## Maximum zone-centre phonon frequency without LO shift, mean nearest-neighbour distance and minimum optical phonon frequency of crystals of two elements

The table lists the maximum zone-centre phonon frequency without LO shift, mean nearest-neighbour distance and minimum optical phonon frequency of 17 crystals of two elements. All values were calculated with r2SCAN in the unnamed code.

| crystal | structure | max. phonon at Γ, no LO shift (cm⁻¹) | mean nearest-neighbour distance (Å) | min. optical phonon at Γ (cm⁻¹) |
|---|---|---|---|---|
| Zr3Ag | I4/mmm | 188.12 | 3.04 | 69 |
| YGa3 | Cu3Au type | 210.81 | 3.00 | 81 |
| NaAg2 | cubic Laves | 213.84 | 2.96 | 61 |
| ScAu2 | cubic Laves | 231.66 | 2.90 | -59 |
| CdTe | wurtzite | 142.14 | 2.84 | 28 |
| TaMo | Cmmm | 217.22 | 2.74 | 177 |
| HfSi | Cmmm | 318.41 | 2.71 | 93 |
| ZrSe2 | P4_2/nmc | 237.18 | 2.68 | -48 |
| CdSe | wurtzite | 184.03 | 2.66 | 34 |
| V3Sn | Pm-3n | 261.82 | 2.54 | 94 |
| IrGe | C2/m | 294.25 | 2.50 | -73 |
| In2S3 | I4_1md | 352.87 | 2.44 | 38 |
| Ta2S5 | C2/c | 462.27 | 2.30 | 48 |
| CuS | P6_3mc | 327.65 | 2.24 | 25 |
| Sc2O3 | R-3c | 649.35 | 2.06 | 208 |
| Ag2O | Pn-3m | 549.02 | 2.06 | 45 |
| BaO2 | I4/mmm | 909.01 | 1.88 | 169 |

The mean nearest-neighbour distance and the maximum zone-centre phonon frequency without LO shift tend to move in opposite directions. A crystal with a larger mean nearest-neighbour distance usually has a lower maximum zone-centre phonon frequency without LO shift. Compare ScAu2 with CdSe. The mean nearest-neighbour distance is larger for ScAu2 (2.90 Å) than for CdSe (2.66 Å). But the maximum zone-centre phonon frequency without LO shift of ScAu2 (231.66 cm⁻¹) is higher than that of CdSe (184.03 cm⁻¹). YGa3 and CdTe do not follow the trend either. The maximum zone-centre phonon frequency without LO shift of YGa3 (210.81 cm⁻¹) is higher than the maximum zone-centre phonon frequency without LO shift of CdTe (142.14 cm⁻¹). This is even though the mean nearest-neighbour distance of YGa3 (3.00 Å) is larger than that of CdTe (2.84 Å). In the table, the mean nearest-neighbour distance ranges from 1.88 Å for BaO2 to 3.04 Å for Zr3Ag. So Zr3Ag has the largest mean nearest-neighbour distance and BaO2 the smallest mean nearest-neighbour distance. The table lists the phonon frequencies. Negative numbers here mean imaginary frequencies. So a negative entry tells us that the structure is not stable in this form.